Collected below are the elastic constant C11 and minimum optical phonon frequency of 11 crystals that contain lead, obtained from SevenNet-0 calculations carried out with SevenNet.

```
crystal              C11 (GPa)  min. optical phonon at Γ (cm⁻¹)
Ba2Hf3PbO9 (P4/mmm)      306.9                           -82.90
EuPbTe2 (R-3m)            58.5                            41.52
YGaPb (P-62m)             62.5                            33.15
Sn2PbTe2Se (P3m1)         56.8                            11.56
SnPb6Te7 (R-3)            66.0                            37.39
BaPbI2F2 (R-3m)           49.1                          -109.95
Si4Ge5Pb (I-4m2)          88.8                            27.20
CaNb2PbO6 (P4/mmm)       305.7                           -56.43
ZnAg2PbS4 (I-42m)         62.8                            39.86
TiTaPb2O6 (Fm-3m)        293.3                           -58.85
KPb2 (cubic Laves)        30.9                           -27.13
```

At the upper end of the minimum optical phonon frequency values stands EuPbTe2 with 41.52 cm⁻¹. The lower end is held by BaPbI2F2, with -109.95 cm⁻¹. The minimum optical phonon frequency gives little indication of the elastic constant C11 here. Among the phonon frequencies tabulated here, those with a negative sign should be read as imaginary. An imaginary frequency signals that the structure cannot be stable in this form.